We tabulate the work function and density of states near the Fermi level for 13 films that contain nickel. Every entry was calculated. The method is PBE, and the program is VASP 6.6.1.

| crystal | crystal structure | film | work function (eV) | DOS within 0.2 eV of the Fermi level (states/eV per atom) |
|---|---|---|---|---|
| Ti2Ni(111) | antifluorite | 6.8 Å | 2.970 | 2.110 |
| NiRu5(100) | Pmn2_1 | 4.1 Å | 4.403 | 1.619 |
| Ni2PdPt(100) | – | 9 Å, Pd at the surface | 5.035 | 1.533 |
| CoNiPd(100) | I4mm | 3.9 Å | 4.477 | 1.359 |
| NiSbS(001) | P2_13 | 6.0 Å | 4.546 | 0.698 |
| Cd2Ni3Sn2(001) | C2/m | 14.7 Å | 4.209 | 0.675 |
| NiPdTeSe(11-20) | P3m1 | 7.9 Å | 4.753 | 0.610 |
| Ni5Pd5Pt2Si5Ge3(100) | – | 8 Å, Pt at the surface | 4.830 | 0.534 |
| HfNiSi2(100) | Pmn2_1 | 3.9 Å | 4.416 | 0.432 |
| Ni2Pd2Si3Sn(010) | – | 11 Å, Sn at the surface | 4.394 | 0.407 |
| Ni3PdSi4(010) | P2_1/m | 8.5 Å | 4.728 | 0.391 |
| Zr2Ni5Pd5Si5Ge3(100) | – | 8 Å, Zr at the surface | 3.881 | 0.311 |
| NiSi2(110) | fluorite | 13.5 Å | 4.678 | 0.310 |

The largest work function belongs to Ni2PdPt(100), with 5.035 eV. The smallest belongs to Ti2Ni(111), with 2.970 eV. In this table, the density of states near the Fermi level and the work function show no clear relation.